This table gathers 6 crystals of space group Cmcm that contain oxygen and gives the entropy at 298 K and Poisson's ratio of each, as PBEsol predicts them in VASP 6.6.1.

```
crystal  entropy at 298 K (J/(K·mol of atoms))  Poisson's ratio
CdSO4                                    20.87             0.30
VInO4                                    19.68             0.28
ScVO4                                    18.05             0.27
VGaO4                                    17.22             0.26
MgSO4                                    15.01             0.21
VAlO4                                    14.21             0.24
```

Where the Poisson's ratio is higher, the entropy at 298 K tends to be higher too. The trend does not hold for VAlO4 and MgSO4. The Poisson's ratio of VAlO4 (0.24) exceeds that of MgSO4 (0.21), while the entropy at 298 K of VAlO4 (14.21 J/(K·mol of atoms)) is lower than the 15.01 J/(K·mol of atoms) of MgSO4. CdSO4 has the highest Poisson's ratio in the table, 0.30, while MgSO4 has the lowest, 0.21.